**Comparison of crystals that contain tellurium by formation energy and volume per atom**

Below are 9 crystals that contain tellurium with their formation energy and volume per atom, each calculated in MACE using MACE-MPA-0.

| crystal | structure | formation energy (eV/atom) | volume per atom (Å³) |
|---|---|---|---|
| FeCoTe2 | Imm2 | −0.0063 | 18.100 |
| Hg3PbTe4 | Pm-3m | −0.1168 | 31.399 |
| Co3PdTe4 | P2/m | −0.1320 | 18.981 |
| TlAgTe | P-6m2 | −0.2262 | 31.886 |
| InAgTeSe | I2_12_12_1 | −0.3741 | 32.038 |
| Sr2NbBiTe6 | P-3m1 | −0.6460 | 37.312 |
| TeSO6 | R-3 | −0.7200 | 9.875 |
| ZrTeO | half-Heusler | −0.8394 | 22.491 |
| Y2TeO6 | R-3 | −2.5953 | 17.665 |

The formation energy and the volume per atom show no clear relation here.